Films that contain chlorine: electron affinity and minimum direct gap

This page collects electron affinity and minimum direct gap for 7 films that contain chlorine. All values come from LDA calculations in Quantum ESPRESSO. We relax the crystal structures with r2SCAN before these calculations.

| crystal | crystal structure | film | electron affinity (eV) | minimum direct gap (eV) |
|---|---|---|---|---|
| CsClO3(11-20) | R3m | 9.5 Å | 1.3 | 5.283 |
| KClO3(010) | P2_1/m | 16.8 Å | 1.9 | 5.113 |
| SrCl2(110) | fluorite | 22.0 Å | 2.0 | 4.374 |
| BaCl2(010) | Pnma | 9.4 Å | 2.1 | 4.812 |
| Li2HCl(11-20) | R-3m | 15.0 Å | 2.1 | 3.544 |
| CsICl2(10-10) | R-3m | 7.2 Å | 4.0 | 2.060 |
| AgCl(001) | rock salt | 13.6 Å | 5.0 | 2.126 |

Of all crystals in the table, CsClO3(11-20) has the largest minimum direct gap (5.283 eV) and CsICl2(10-10) the smallest (2.060 eV). As a rule, where the minimum direct gap is larger, the electron affinity is smaller. The tendency does not hold for BaCl2(010) and SrCl2(110). With 4.812 eV against 4.374 eV, BaCl2(010) has the larger minimum direct gap, yet its electron affinity (2.1 eV) is larger than that of SrCl2(110) (2.0 eV).